This table collects calculated Poisson's ratio, longitudinal speed of sound and volume per atom for 13 crystals that contain cobalt. The method throughout is MACE-MPA-0, and the program is MACE 0.3.16.

| crystal | Poisson's ratio | longitudinal speed of sound (km/s) | volume per atom (Å³) |
|---|---|---|---|
| MnCoNiRu (Pmmm) | 0.2557 | 6.023 | 12.058 |
| FeCo3Ni3Pt (P-4m2) | 0.2881 | 5.619 | 11.748 |
| Mn2Fe3Co3 (Pmma) | 0.2888 | 5.478 | 11.550 |
| CoNiIr2Si4 (Pm) | 0.2970 | 5.608 | 13.349 |
| CoRh (C2/m) | 0.2991 | 5.845 | 12.756 |
| AlFeCo2 (Heusler) | 0.3014 | 7.024 | 11.697 |
| CoTc3 (Cu3Au type) | 0.3140 | 6.622 | 13.498 |
| Ta2NbAlCo8 (C2/m) | 0.3349 | 5.699 | 12.411 |
| CdCoTe2 (P-4m2) | 0.3377 | 3.015 | 30.406 |
| Hf2Co3Si3Ge (Amm2) | 0.3466 | 5.124 | 14.094 |
| TiTaNb2Co8 (R3m) | 0.3526 | 5.736 | 12.696 |
| CoCu3Sb2 (P4mm) | 0.3571 | 4.144 | 15.561 |
| CoNiIrSi6 (Imm2) | 0.3779 | 6.044 | 13.958 |

Among these crystals the volume per atom is largest for CdCoTe2 and smallest for Mn2Fe3Co3, with values of 30.406 Å³ and 11.550 Å³. As a rule, crystals with a larger volume per atom also have a higher Poisson's ratio, though the tendency is not strict. One exception is CoNiIr2Si4. Its volume per atom is larger than that of Ta2NbAlCo8 (13.349 Å³ against 12.411 Å³), yet its Poisson's ratio is lower (0.2970 against 0.3349).